# A table of density and Poisson's ratio for crystals that contain fluorine

Below are 9 crystals that contain fluorine with their density and Poisson's ratio, calculated with SevenNet-l3i5 using SevenNet 0.13.0.

| crystal | structure | density (g/cm³) | Poisson's ratio |
|---|---|---|---|
| HfPbO2F2 | R3m | 8.9 | 0.3259 |
| ZnPbPF | P4/nmm | 7.4 | 0.4089 |
| ZnCd3F8 | Cmmm | 5.1 | 0.3670 |
| TaNbO4F2 | P4/mmm | 5.0 | 0.2935 |
| YAgF4 | R-3m | 4.9 | 0.3699 |
| Sr2NF | Fd-3m | 4.5 | 0.2442 |
| RbKCd2F6 | Fm-3m | 4.3 | 0.3185 |
| InSbF6 | R-3 | 4.2 | 0.3239 |
| KMgF3 | cubic perovskite | 3.0 | 0.2335 |

The Poisson's ratio mostly goes up with the density. Compare HfPbO2F2 and YAgF4. The density is 8.9 g/cm³ for HfPbO2F2 and 4.9 g/cm³ for YAgF4, so HfPbO2F2 has the higher density. Still, its Poisson's ratio of 0.3259 is lower than the 0.3699 of YAgF4. The density is highest for HfPbO2F2 (8.9 g/cm³) and lowest for KMgF3 (3.0 g/cm³).